The data set contains 11 crystals that contain antimony. For each, the minimum direct gap, effective hole mass and formation energy were calculated with r2SCAN, using the unnamed code.

```
crystal       structure  minimum direct gap (eV)  hole mass (mₑ)  formation energy (eV/atom)
AlGa4Sb5            R3m                    0.539           0.080                     −0.2384
Al3In3Sb5As        Pmm2                    0.784           0.129                     −0.2733
MgGeSb2          Pna2_1                    0.774           0.164                     −0.1304
Al2GaInSbAs3         Cm                    1.009           0.167                     −0.4300
Mg2Ge2Sb3P           C2                    0.921           0.168                     −0.1850
Al3Ga3Sb2As4         Cm                    1.068           0.175                     −0.4221
Al5Sb4As            R3m                    0.830           0.219                     −0.3161
Al3SbAs2          I-4m2                    1.621           0.241                     −0.4793
Li9Bi2Sb           Immm                    0.957           0.256                     −0.6598
Al5Sb2P3            R3m                    0.894           0.300                     −0.4711
La2BeSb2S         P-6m2                    0.777           0.526                     −0.8709
```

- The formation energy ranges from −0.8709 eV/atom for La2BeSb2S to −0.1304 eV/atom for MgGeSb2.
- Crystals with a higher formation energy tend to have a smaller effective hole mass, although the relation is not strict.
- The tendency does not hold for MgGeSb2 and AlGa4Sb5. Although the formation energy of MgGeSb2 is higher (−0.1304 eV/atom compared with −0.2384 eV/atom), its effective hole mass, 0.164 mₑ, is larger than that of AlGa4Sb5, 0.080 mₑ.